Using Quantum ESPRESSO 7.5 at the PBEsol level, the lattice parameter b and lattice parameter a were obtained for 9 crystals of space group P2/m that contain platinum. They are listed below. The mean atomic mass is not a calculated result. It follows from the formula.

<table>
<tr><th>crystal</th><th>mean atomic mass (u)</th><th>b (Å)</th><th>a (Å)</th></tr>
<tr><td>FeNi2Pt</td><td>92.08</td><td>2.61</td><td>4.39</td></tr>
<tr><td>FeNiPdPt</td><td>104.01</td><td>2.69</td><td>4.50</td></tr>
<tr><td>FeNiPt2</td><td>126.17</td><td>2.69</td><td>4.52</td></tr>
<tr><td>AlCu2Pt</td><td>87.29</td><td>2.77</td><td>4.34</td></tr>
<tr><td>Al2CuPt</td><td>78.15</td><td>2.82</td><td>4.41</td></tr>
<tr><td>PtSnO4</td><td>62.96</td><td>3.20</td><td>4.59</td></tr>
<tr><td>PtSnS4</td><td>73.67</td><td>3.73</td><td>5.37</td></tr>
<tr><td>PtSnSe4</td><td>104.95</td><td>3.89</td><td>6.03</td></tr>
<tr><td>PtSnTe4</td><td>137.36</td><td>4.05</td><td>5.04</td></tr>
</table>

The lattice parameter a ranges from 4.34 Å for AlCu2Pt to 6.03 Å for PtSnSe4. Crystals with a larger lattice parameter b mostly have a larger lattice parameter a as well. The tendency does not hold for Al2CuPt and FeNiPt2. Although Al2CuPt has the larger lattice parameter b of the two (2.82 Å, 2.69 Å), its lattice parameter a of 4.41 Å is smaller than the 4.52 Å of FeNiPt2. For the 4 crystals that contain tin, the mean lattice parameter a is 5.26 Å. The remaining crystals give 4.43 Å.